The table lists the Young's modulus and mean nearest-neighbour distance of 11 crystals that contain carbon, calculated with PET-OMat-S in UPET.

```
crystal,Young's modulus (GPa),mean nearest-neighbour distance (Å)
Ge4Sn5C (Imm2),80.16,2.505
TiNbInC (P-6m2),218.11,2.377
VSiC2 (Pm),193.46,1.921
Ti2Fe4GeC (R-3m),178.78,2.273
Hf2TaNbWC5 (Cm),435.04,2.232
CsLuScAsC (P4_2mc),30.32,2.634
Al2CO (I-42d),208.59,1.937
GePb3C2 (Pm),77.65,2.398
TaNbC (Pm),261.38,2.193
Al3Ga5C6 (Pm),235.80,2.001
Ge5Sn2C (R3m),91.73,2.379
```

Hf2TaNbWC5 tops the table in Young's modulus with 435.04 GPa. CsLuScAsC sits at the bottom with 30.32 GPa. The Young's modulus and the mean nearest-neighbour distance mostly move in opposite directions across the table. Hf2TaNbWC5 and VSiC2 go the other way. Hf2TaNbWC5 has the higher Young's modulus, 435.04 GPa against 193.46 GPa, and still its mean nearest-neighbour distance is larger, 2.232 Å against 1.921 Å. Averaged over the 3 crystals that contain niobium, the Young's modulus is 304.84 GPa. The other crystals average 137.06 GPa.